**Computed maximum atomic spin moment and density of states near the Fermi level, films that contain arsenic**

Calculations with r2SCAN in the unnamed plane-wave code gave the maximum atomic spin moment and density of states near the Fermi level of the 6 films that contain arsenic in this table. Structures: relaxed with PBE before the calculations reported here.

```
crystal,crystal structure,film,max. spin moment of an atom (μB),DOS within 0.2 eV of the Fermi level (states/eV per atom)
KFe2As2(101),I4/mmm,7.2 Å,2.6,0.647
AlFe6AsN2(100),I-42m,7.8 Å,2.3,0.636
Mn4Al2SbAs(100),–,"10 Å, As at the surface",3.7,0.597
Mn2AlAs(100),P2_1,4.7 Å,3.5,0.568
FeMoAs2(100),Pmn2_1,10.0 Å,2.7,0.525
MnCuAs(010),Pnma,3.7 Å,4.1,0.494
```

At 4.1 μB, the maximum atomic spin moment of MnCuAs(010) is the largest. At 2.3 μB, that of AlFe6AsN2(100) is the smallest. Crystals with a higher density of states near the Fermi level mostly have a smaller maximum atomic spin moment. An exception: Mn4Al2SbAs(100) has a higher density of states near the Fermi level than FeMoAs2(100) (0.597 states/eV per atom against 0.525 states/eV per atom), and still its maximum atomic spin moment of 3.7 μB is larger than that of FeMoAs2(100), 2.7 μB. The 3 crystals that contain manganese have a mean maximum atomic spin moment of 3.8 μB, the others one of 2.5 μB.